## Minimum optical phonon frequency and elastic constant C11 calculated for crystals that contain mercury

For 8 crystals that contain mercury we have calculated the minimum optical phonon frequency and elastic constant C11 with MACE-MPA-0+D3(BJ), using MACE 0.3.16, and the results are collected in the following table. The mean atomic mass in the table is not a result of the calculations. It follows directly from the formula.

<table>
<tr><th>crystal</th><th>structure</th><th>mean atomic mass (u)</th><th>min. optical phonon at Γ (cm⁻¹)</th><th>C11 (GPa)</th></tr>
<tr><td>K2Hg2SbAs</td><td>P-6m2</td><td>113</td><td>-26.92</td><td>75.90</td></tr>
<tr><td>ZnHg2Te2S</td><td>P3m1</td><td>126</td><td>14.68</td><td>52.41</td></tr>
<tr><td>Mg2Hg4Te3Se3</td><td>P3m1</td><td>123</td><td>15.55</td><td>59.93</td></tr>
<tr><td>Cd3Hg2SeS4</td><td>R3m</td><td>95</td><td>16.51</td><td>76.52</td></tr>
<tr><td>Zn3Be2HgS6</td><td>P3m1</td><td>51</td><td>20.48</td><td>117.74</td></tr>
<tr><td>CdHgSeS</td><td>R3m</td><td>106</td><td>25.06</td><td>69.09</td></tr>
<tr><td>Al2HgSiO6</td><td>P-3m1</td><td>38</td><td>41.17</td><td>256.76</td></tr>
<tr><td>MgHgS2</td><td>P3m1</td><td>72</td><td>47.48</td><td>77.95</td></tr>
</table>

The mean atomic mass tends to run against the elastic constant C11. Crystals whose elastic constant C11 is higher mostly show a lower mean atomic mass, though not in every case. K2Hg2SbAs is an exception: its elastic constant C11 is higher than that of CdHgSeS (75.90 GPa against 69.09 GPa), yet its mean atomic mass is higher, 113 u against 106 u. The elastic constant C11 spans a range from 52.41 GPa for ZnHg2Te2S up to 256.76 GPa for Al2HgSiO6. Where a frequency in the table carries a minus sign, the frequency is in fact imaginary. This indicates that the crystal is not stable in the structure used for the calculation.